**Minimum direct gap, ionisation energy and electron affinity of films with (001) faces from calculation**

The minimum direct gap, ionisation energy and electron affinity in this table belong to 12 films with (001) faces and result from calculations with LDA in SIESTA. A separate PBEsol relaxation fixed the crystal structures before this step.

```
crystal       crystal structure    film  minimum direct gap (eV)  ionisation energy (eV)  electron affinity (eV)
Al4SiO8(001)               C2/m   7.4 Å                      2.3                     7.0                   4.641
Ag2CO3(001)              P2_1/m   4.9 Å                      2.0                     6.0                   4.525
SiGeO4(001)             P-42_1m  16.7 Å                      0.8                     6.5                   5.642
MgZnO2(001)            I4_1/amd   6.4 Å                      2.9                     4.8                   3.313
HfSO(001)                 P2_13   5.6 Å                      2.6                     5.8                   3.324
MgSiO3(001)                C2/m  22.1 Å                      2.7                     6.3                   3.552
BiS2(001)                  C2/m  13.2 Å                      1.2                     5.0                   3.998
AlH3(001)                  Pnnm   8.6 Å                      2.1                     5.7                   3.777
SnO2(001)                  Pbcn   7.9 Å                      0.5                     7.4                   6.894
NaBH4(001)             P4_2/nmc   5.8 Å                      6.1                     6.9                   0.747
ZrTiO4(001)                P2/c  10.2 Å                      2.2                     6.2                   3.947
TiGeO4(001)              I4_1/a  10.2 Å                      2.7                     7.4                   4.905
```

- In general, a larger electron affinity goes with a smaller minimum direct gap in this table.
- TiGeO4(001) and AlH3(001) go against the tendency. The electron affinity of TiGeO4(001) is larger (4.905 eV, compared with 3.777 eV), and still its minimum direct gap is larger: 2.7 eV compared with 2.1 eV.
- The minimum direct gap ranges from 0.5 eV for SnO2(001) up to 6.1 eV for NaBH4(001).